### Calculated band gap and density of crystals that contain oxygen

We compute the band gap and density of 10 crystals that contain oxygen with GAM, using VASP, and collect the results in the table below. We obtain the mean atomic mass from the chemical formula, not from the calculations.

| crystal | band gap (eV) | density (g/cm³) | mean atomic mass (u) |
|---|---|---|---|
| BaSnPbO4 (Cmc2_1) | 2.67 | 7.29 | 75.3 |
| IrO2 (rutile) | 0.00 | 11.29 | 74.7 |
| YCuO2 (R-3m) | 2.56 | 4.79 | 46.1 |
| Y2O3 (P-3m1) | 4.19 | 5.35 | 45.2 |
| Y2NiO4 (I4/mmm) | 0.58 | 5.75 | 42.9 |
| SrRu2O6 (P-31m) | 0.00 | 5.03 | 42.9 |
| CaSnO3 (I4/mcm) | 2.06 | 5.23 | 41.4 |
| GeO2 (I-42d) | 3.72 | 3.47 | 34.9 |
| Sc2O3 (C2/m) | 3.79 | 3.67 | 27.6 |
| SiO2 (P3_221) | 5.78 | 2.55 | 20.0 |

The density and the mean atomic mass follow a common trend: where the density is higher, the mean atomic mass is usually higher too. The trend does not hold for Y2NiO4 and YCuO2. Although the density of Y2NiO4 is higher (5.75 g/cm³ against 4.79 g/cm³), its mean atomic mass is lower (42.9 u against 46.1 u). A larger volume per atom explains why YCuO2 is less dense than Y2NiO4 even with heavier atoms. Its 16.0 Å³ per atom exceeds the 12.4 Å³ of Y2NiO4, and density depends on mean atomic mass divided by volume per atom.